The table lists net spin moment per atom, density of states near the Fermi level and surface energy for 10 films with (001) faces, all calculated with PBEsol in Quantum ESPRESSO.

| crystal | crystal structure | film | net moment per atom (μB) | DOS within 0.2 eV of the Fermi level (states/eV per atom) | surface energy (J/m²) |
|---|---|---|---|---|---|
| CoS2(001) | Pa-3 | 8.1 Å | 0.000 | 0.47 | 0.540 |
| TiAu2(001) | I4/mmm | 16.9 Å | 0.143 | 0.93 | 1.985 |
| Mg2MnB6(001) | C2/m | 12.3 Å | 0.263 | 0.33 | 1.958 |
| VInO3(001) | Pnma | 7.8 Å | 0.267 | 0.37 | 0.988 |
| Ni(001) | fcc | 13.9 Å | 0.639 | 1.68 | 2.657 |
| Co2Cu3(001) | Immm | 12.2 Å | 0.655 | 0.97 | 2.006 |
| MnP(001) | Pnma | 11.6 Å | 0.789 | 0.66 | 2.448 |
| MnSi(001) | P2_13 | 6.7 Å | 0.852 | 0.60 | 2.454 |
| MnFe2(001) | Fmmm | 17.9 Å | 1.707 | 1.19 | 2.936 |
| FeCo(001) | P2/c | 8.0 Å | 2.247 | 0.95 | 2.869 |

In crystals whose surface energy is higher, the net spin moment per atom is mostly larger. Against the trend, TiAu2(001) has a net spin moment per atom of 0.143 μB, smaller than the 0.267 μB of VInO3(001), even though its surface energy of 1.985 J/m² is higher than the 0.988 J/m² of VInO3(001). A further case: surface energy is 2.657 J/m² for Ni(001) and 2.448 J/m² for MnP(001), so Ni(001) has the higher surface energy. Even so, the net spin moment per atom of Ni(001) (0.639 μB) is smaller than that of MnP(001) (0.789 μB). Of all entries, FeCo(001) shows the largest net spin moment per atom (2.247 μB) and CoS2(001) the smallest (0.000 μB).